## Computed maximum atomic spin moment and density of states near the Fermi level of point defects in crystals that contain vanadium

We run PBEsol calculations in Quantum ESPRESSO on 16 point defects in crystals that contain vanadium and collect their maximum atomic spin moment and density of states near the Fermi level in the table below.

| crystal | crystal structure | defect | max. spin moment of an atom (μB) | DOS within 0.4 eV of the Fermi level (states/eV per atom) |
|---|---|---|---|---|
| Li2HfVO4 | P4/mmm | 25% Ag | 1.6 | 0.26 |
| Mg4VN4 | P-43m | 12.5% C | 0.7 | 0.26 |
| VAl3 | I4/mmm | 11.1% Fe | 1.8 | 0.34 |
| HfTiVN3 | P3m1 | Hf vacancy, cell of 23 atoms | 0.0 | 0.39 |
| VO2 | P4_2/mnm | 25% Bi | 0.7 | 0.41 |
| HfVO4 | Cmmm | Ti-doped, cell of 24 atoms | 0.8 | 0.42 |
| ZrVSe4 | Pc | V interstitial, cell of 25 atoms | 1.8 | 0.44 |
| VTlAgF6 | F-43m | Tl vacancy, cell of 35 atoms | 0.6 | 0.48 |
| VS2 | – | V vacancy, sheet, cell of 35 atoms | 0.4 | 0.52 |
| Ti3VSi4 | Pmmm | 16.7% Mn | 1.9 | 0.69 |
| VMnCS | P3m1 | 25% N | 2.0 | 0.70 |
| VPtSi | half-Heusler | 25% Al | 0.7 | 0.74 |
| VFeN2 | P-4m2 | W-doped, cell of 32 atoms | 0.3 | 0.81 |
| VAlFeCo | F-43m | Co-on-Fe antisite, cell of 32 atoms | 0.9 | 0.86 |
| TiVFe2 | P4/mmm | 12.5% Sc, +1% biaxial strain in the (001) plane | 0.5 | 0.90 |
| VCoSb | half-Heusler | Mo-doped, cell of 24 atoms | 1.2 | 1.04 |

Knowing the density of states near the Fermi level of a crystal here tells us little about its maximum atomic spin moment. Averaging the maximum atomic spin moment over the 3 crystals that contain nitrogen gives 0.3 μB. Over the remaining crystals it gives 1.1 μB. VMnCS with 25% N has the largest maximum atomic spin moment in the table, 2.0 μB, and the Hf vacancy in HfTiVN3 has the smallest, 0.0 μB.